The following table collects the volume per atom, maximum zone-centre phonon frequency without LO shift and minimum optical phonon frequency for 8 crystals of space group P-3m1. Every entry comes from a calculation with r2SCAN in VASP.

```
crystal   volume per atom (Å³)  max. phonon at Γ, no LO shift (cm⁻¹)  min. optical phonon at Γ (cm⁻¹)
Rb2PtC2                 26.323                                1823.7                             38.1
La2SO2                  19.801                                 408.1                            103.2
SiGe5                   22.263                                 399.1                             50.5
Rh3Si2                  13.816                                 366.8                            176.1
Y2S3                    23.491                                 309.1                             91.3
In3Ni2                  17.626                                 211.0                            112.4
CoNiTe2                 17.750                                 204.3                             86.2
CaCd2Sb2                29.012                                 166.6                             46.9
```

Comparing the columns, crystals with a larger volume per atom mostly have a lower minimum optical phonon frequency. Compare La2SO2 and CoNiTe2. La2SO2 has the larger volume per atom, 19.801 Å³ against 17.750 Å³. But its minimum optical phonon frequency, 103.2 cm⁻¹, is higher than the 86.2 cm⁻¹ of CoNiTe2. Reading down the volume per atom column, CaCd2Sb2 has the largest value at 29.012 Å³, and Rh3Si2 has the smallest at 13.816 Å³.